For 12 arsenic-doped crystals we calculated the distance to the site's neighbours and substitution energy with PET-MAD-S 1.6+D3(BJ) in UPET, and the table collects the results.

```
crystal    crystal structure                      defect  mean distance to neighbours (Å)  substitution energy (eV)
Sb2Te2Se                 P-1  As-doped, cell of 30 atoms                             2.93                      0.85
ZrHfSe2S2              P-3m1  As-doped, cell of 24 atoms                             2.62                      2.18
Cd6Se5S                 P3m1  As-doped, cell of 36 atoms                             2.55                      1.98
W2SeS3                  P3m1  As-doped, cell of 24 atoms                             2.55                      1.63
WMo3S8                  Pmm2  As-doped, cell of 24 atoms                             2.55                      1.51
W2Se3S                  P3m1  As-doped, cell of 24 atoms                             2.54                      1.62
Mo4Te3Se5               P3m1  As-doped, cell of 36 atoms                             2.53                      0.89
Mo2TeS3                P-6m2  As-doped, cell of 36 atoms                             2.51                     -0.22
ZnCdHgTe3                 P1  As-doped, cell of 36 atoms                             2.48                      0.98
VAg3Te4                P-43m  As-doped, cell of 32 atoms                             2.48                      0.68
Cu3PSe4                I-42m  As-doped, cell of 32 atoms                             2.42                      0.19
AlP              zinc blende  As-doped, cell of 54 atoms                             2.41                      0.29
```

If you sort by distance to the site's neighbours, the substitution energy tends to climb along with it. It is a tendency, not a strict rule. Not every pair fits. For As-doped Sb2Te2Se the distance to the site's neighbours is 2.93 Å and for As-doped W2Se3S it is 2.54 Å, so As-doped Sb2Te2Se is ahead there. Its substitution energy, however, is lower: 0.85 eV for As-doped Sb2Te2Se, 1.62 eV for As-doped W2Se3S. There is a further exception when you compare As-doped Mo2TeS3 with As-doped AlP. The distance to the site's neighbours of As-doped Mo2TeS3 is larger (2.51 Å versus 2.41 Å). Its substitution energy is nevertheless lower, -0.22 eV against 0.29 eV for As-doped AlP. If you scan the distance to the site's neighbours column, the top value belongs to As-doped Sb2Te2Se with 2.93 Å and the bottom value to As-doped AlP with 2.41 Å. For As-doped Cd6Se5S and As-doped Mo4Te3Se5 the distance to the site's neighbours is almost equal, 2.55 Å versus 2.53 Å. The substitution energy is not: 1.98 eV versus 0.89 eV. We treat the defects as neutral, and the energies refer to exchanging atoms with the pure elements.